# Effective electron mass and band gap across crystals of four elements

Below you'll find 10 crystals of four elements with their effective electron mass and band gap. These are calculated values. The method was rev-vdW-DF2, run in CP2K. The geometries come from an earlier relaxation with PBE+D3(BJ). That is not the method behind the values here.

```
crystal,electron mass (mₑ),band gap (eV)
Sc2PBrCl2 (P2/m),2.833,1.242
ZrHfN2Cl2 (C2/m),0.901,1.949
Lu2PBrCl2 (P2/m),0.824,1.720
ZrHfSn2S8 (Pm),0.717,0.787
W3MoTe4Se4 (Pmm2),0.600,0.700
Zr3Hf4TiS16 (P-3m1),0.584,0.446
Al2PBrCl2 (P2/m),0.542,1.925
ZrHfSi2O8 (Amm2),0.387,2.780
Mg2ZnSi3N6 (Cm),0.269,1.316
MgZn2Si3N6 (Cm),0.254,1.020
```

- The largest effective electron mass belongs to Sc2PBrCl2, with 2.833 mₑ. The smallest belongs to MgZn2Si3N6, with 0.254 mₑ.
- There is no clear link between band gap and effective electron mass among these crystals.
- Split the table by whether the crystals contain phosphorus. The 3 that do average 1.400 mₑ in effective electron mass, the others 0.530 mₑ.